# Calculated distance to the site's neighbours, change in volume per atom and substitution energy of iridium-doped crystals

I've put the distance to the site's neighbours, change in volume per atom and substitution energy of 11 iridium-doped crystals into the table below. The figures come from SevenNet-l3i5 calculations run in SevenNet.

| crystal | crystal structure | defect | mean distance to neighbours (Å) | change in volume (%) | substitution energy (eV) |
|---|---|---|---|---|---|
| Al2Ru | I4/mmm | Ir-doped, −0.5% biaxial strain in the (001) plane, cell of 27 atoms | 2.7972 | 0.0 | -0.427 |
| Ru | fcc | Ir-doped, cell of 27 atoms | 2.7064 | 0.1 | -0.271 |
| AlRu | CsCl type | Ir-doped, cell of 32 atoms | 2.6263 | 0.0 | -0.825 |
| Cu3Pt | Cu3Au type | Ir-doped, cell of 32 atoms | 2.6253 | 0.1 | 1.442 |
| Ni3Pt | Cu3Au type | Ir-doped, cell of 32 atoms | 2.5479 | -0.6 | 0.478 |
| Co3Ru | P6_3/mmc | Ir-doped, cell of 24 atoms | 2.5460 | 0.4 | -0.140 |
| Co | fcc | Ir-doped, cell of 27 atoms | 2.5289 | 1.7 | 0.080 |
| Cu2ZnSnSe4 | I-4 | Ir-doped, cell of 40 atoms | 2.4094 | 0.6 | 2.270 |
| CuInS2 | I-42d | Ir-doped, cell of 32 atoms | 2.2654 | 0.5 | 2.282 |
| TaNO | C2/m | Ir-doped, cell of 36 atoms | 2.0194 | -0.5 | 6.763 |
| Ta2O5 | Cmmm | Ir-doped, cell of 28 atoms | 1.9735 | -0.8 | 8.475 |

In most cases a higher substitution energy goes with a smaller distance to the site's neighbours, although there are exceptions. Ir-doped Cu3Pt goes against this: its substitution energy is higher than that of Ir-doped Co3Ru (1.442 eV against -0.140 eV), yet its distance to the site's neighbours is larger (2.6253 Å against 2.5460 Å). Split the table into the 4 crystals that contain ruthenium and the rest, and the mean substitution energy is -0.416 eV in the first group and 3.113 eV in the second. The substitution energy is highest for Ir-doped Ta2O5, at 8.475 eV, and lowest for Ir-doped AlRu, at -0.825 eV.

The defect energies are for neutral defects, with atoms exchanged with the pure elements.